# Table of density and mean nearest-neighbour distance for crystals that contain nitrogen

Calculations with rev-vdW-DF2 in CP2K give the density and mean nearest-neighbour distance of the 9 crystals that contain nitrogen listed below. The mean atomic mass is not a calculated result. It follows directly from the formula.

| crystal | density (g/cm³) | mean nearest-neighbour distance (Å) | mean atomic mass (u) |
|---|---|---|---|
| B2PN (P-6m2) | 2.3 | 1.686 | 16.65 |
| Zn3WN4 (Pmn2_1) | 7.3 | 1.939 | 54.50 |
| YAl2Ga3N6 (Cm) | 4.9 | 1.941 | 36.34 |
| ScN (P6_3/mmc) | 3.7 | 2.143 | 29.48 |
| NbN (rock salt) | 8.2 | 2.212 | 53.46 |
| Hf3TaN4 (P4/mmm) | 14.3 | 2.224 | 96.56 |
| ZrHfCN (P2/m) | 10.0 | 2.302 | 73.93 |
| Lu2BiN (P4/nmm) | 10.9 | 2.442 | 143.23 |
| Sr3SbN (Pm-3m) | 4.7 | 2.818 | 79.73 |

- In general, the mean atomic mass is higher where the density is higher, though not in every case.
- The tendency does not hold for NbN and Sr3SbN. The density of NbN is higher (8.2 g/cm³ against 4.7 g/cm³), but its mean atomic mass is lower (53.46 u against 79.73 u).
- Although Sr3SbN has the heavier atoms, it is the less dense of the two. Its atoms take up more room, 28.2 Å³ against 10.8 Å³ for NbN, and that is the reason.
- Of all entries, Hf3TaN4 shows the highest density and B2PN the lowest density.